**Crystals that contain silicon: computed elastic constant C12, volume per atom and Young's modulus**

The calculations covered 10 crystals that contain silicon. They were done in UPET with PET-MAD-S 1.6. The table records the elastic constant C12, volume per atom and Young's modulus for each.

```
crystal     structure  C12 (GPa)  volume per atom (Å³)  Young's modulus (GPa)
TiSiN2           R-3m        174                  8.57                 502.92
Zr2Mo2SiC3     P6_3mc        149                 12.94                 286.58
Mo3Si5C8         P3m1        120                 11.24                 281.70
HfTiSiN           R3m         84                 13.79                 233.22
SiPbC2           P3m1         85                 14.20                 223.80
Si3C            P-4m2         68                 14.49                 195.08
SiGe3           P-4m2         29                 22.13                 104.81
SiSn            P-3m1         35                 26.97                  66.82
ZnSiBi2           R3m         36                 30.99                  51.17
CaCd3Si        P4/nmm         40                 22.85                  49.87
```

The highest elastic constant C12 belonged to TiSiN2. It came to 174 GPa. The lowest belonged to SiGe3, at 29 GPa. We saw a tendency in the table. Where the volume per atom was larger, the elastic constant C12 was mostly lower. The tendency failed for ZnSiBi2 and SiGe3. ZnSiBi2 had a larger volume per atom (30.99 Å³ against 22.13 Å³). But its elastic constant C12 of 36 GPa was higher than the 29 GPa of SiGe3.